# Calculated distance to the site's neighbours and maximum gap near the Fermi level of phosphorus-doped crystals that contain sulfur

This table gives calculated values of the distance to the site's neighbours and maximum gap near the Fermi level for 9 phosphorus-doped crystals that contain sulfur. The calculations used r2SCAN+D3(BJ) as implemented in the unnamed code.

| crystal | crystal structure | defect | mean distance to neighbours (Å) | max. gap near the Fermi level (eV) |
|---|---|---|---|---|
| W4Se7S | Pm | P-doped, cell of 24 atoms | 2.3958 | 0.653 |
| WS2 | R3m | P-doped, cell of 36 atoms | 2.4235 | 0.970 |
| In2SeS | P6_3mc | P-doped, cell of 32 atoms | 2.5078 | 0.626 |
| WSeS | P-6m2 | P-doped, cell of 24 atoms | 2.3835 | 0.375 |
| W2Se3S | P3m1 | P-doped, cell of 24 atoms | 2.4124 | 0.636 |
| WMoSe2S2 | Pm | P-doped, cell of 24 atoms | 2.4087 | 0.535 |
| Bi2S2O | Cmme | P-doped, cell of 30 atoms | 2.8003 | 0.601 |
| Bi2Te2S | R-3m | P-doped, cell of 35 atoms | 2.6965 | 0.525 |
| SnS2 | CdI2 type | P-doped, +1.6% biaxial strain in the (0001) plane, cell of 27 atoms | 2.5891 | 1.143 |

The distance to the site's neighbours does not follow the maximum gap near the Fermi level in any clear way for these crystals. The 5 crystals that contain tungsten have a mean distance to the site's neighbours of 2.4048 Å, compared with 2.6484 Å for the others. Among these crystals, the distance to the site's neighbours is largest for P-doped Bi2S2O and smallest for P-doped WSeS, at 2.8003 Å and 2.3835 Å respectively.